### Band gap and volume per atom for a set of crystals that contain selenium

The following table contains calculated values of the band gap and volume per atom for 11 crystals that contain selenium. The calculations were carried out in GPAW with LDA. The mean atomic mass is determined by the formula alone and does not come from the calculations. LDA usually gives volumes slightly smaller than measured, and hence densities slightly too high.

```json
[
  {"crystal": "BeCdSeS", "structure": "R3m", "mean atomic mass (u)": 58.11, "band gap (eV)": 1.86, "volume per atom (Å³)": 19.98},
  {"crystal": "Be4Te3Se", "structure": "P-4m2", "mean atomic mass (u)": 62.23, "band gap (eV)": 1.70, "volume per atom (Å³)": 20.13},
  {"crystal": "Zn8SeS7", "structure": "P3m1", "mean atomic mass (u)": 51.65, "band gap (eV)": 1.62, "volume per atom (Å³)": 18.83},
  {"crystal": "AlSe", "structure": "P-6m2", "mean atomic mass (u)": 52.98, "band gap (eV)": 1.03, "volume per atom (Å³)": 23.88},
  {"crystal": "SrMgSe2", "structure": "P4/mmm", "mean atomic mass (u)": 67.47, "band gap (eV)": 0.88, "volume per atom (Å³)": 24.95},
  {"crystal": "MgPbTeSe", "structure": "P3m1", "mean atomic mass (u)": 109.52, "band gap (eV)": 0.79, "volume per atom (Å³)": 32.91},
  {"crystal": "InSe", "structure": "C2/m", "mean atomic mass (u)": 96.90, "band gap (eV)": 0.48, "volume per atom (Å³)": 24.51},
  {"crystal": "Ga4TeSe3", "structure": "P3m1", "mean atomic mass (u)": 80.43, "band gap (eV)": 0.45, "volume per atom (Å³)": 24.84},
  {"crystal": "AlTlSe2", "structure": "I4/mcm", "mean atomic mass (u)": 97.33, "band gap (eV)": 0.15, "volume per atom (Å³)": 24.16},
  {"crystal": "MnSe", "structure": "rock salt", "mean atomic mass (u)": 66.95, "band gap (eV)": 0.00, "volume per atom (Å³)": 16.62},
  {"crystal": "ZnHgSe2", "structure": "P3m1", "mean atomic mass (u)": 105.98, "band gap (eV)": 0.00, "volume per atom (Å³)": 24.59}
]
```

- Crystals with a higher mean atomic mass mostly have a larger volume per atom as well.
- This does not hold for AlTlSe2 and SrMgSe2. The mean atomic mass of AlTlSe2 is higher (97.33 u against 67.47 u), but its volume per atom is smaller (24.16 Å³ against 24.95 Å³).
- For SrMgSe2 and MnSe, the mean atomic mass is almost equal (67.47 u and 66.95 u), while the volume per atom is clearly not (24.95 Å³ and 16.62 Å³).